For 12 crystals of space group P4/nmm, the table gives the basal-plane Drude plasma energy and elastic constant C44. These values come from calculations with PBEsol, carried out in VASP.

```
crystal  basal-plane Drude plasma energy (eV)  C44 (GPa)
TaSiGe                                  5.902      144.3
TaPd                                    5.384      122.4
CoCu                                    6.607      119.3
TaNbN                                   6.266       95.6
TiVGe                                   4.186       91.0
ZrTiSi                                  4.083       88.3
VAu                                     4.666       66.1
ScTiSi                                  3.241       63.3
TiCd                                    4.542       55.7
ZrTiGe                                  3.800       53.1
YTiSn                                   2.728       39.5
NiIrGe                                  3.460        9.8
```

No crystal in the table exceeds CoCu in basal-plane Drude plasma energy, which reaches 6.607 eV there, and none falls below YTiSn, at 2.728 eV. As a rule, though not a strict one, the crystals with a higher elastic constant C44 are also those with a higher basal-plane Drude plasma energy. TaSiGe does not fit this tendency: its elastic constant C44 is higher than that of CoCu (144.3 GPa against 119.3 GPa), yet its basal-plane Drude plasma energy is lower (5.902 eV against 6.607 eV). Grouping by whether they contain tantalum, we find a mean basal-plane Drude plasma energy of 5.851 eV for the 3 that do and 4.146 eV for those that do not.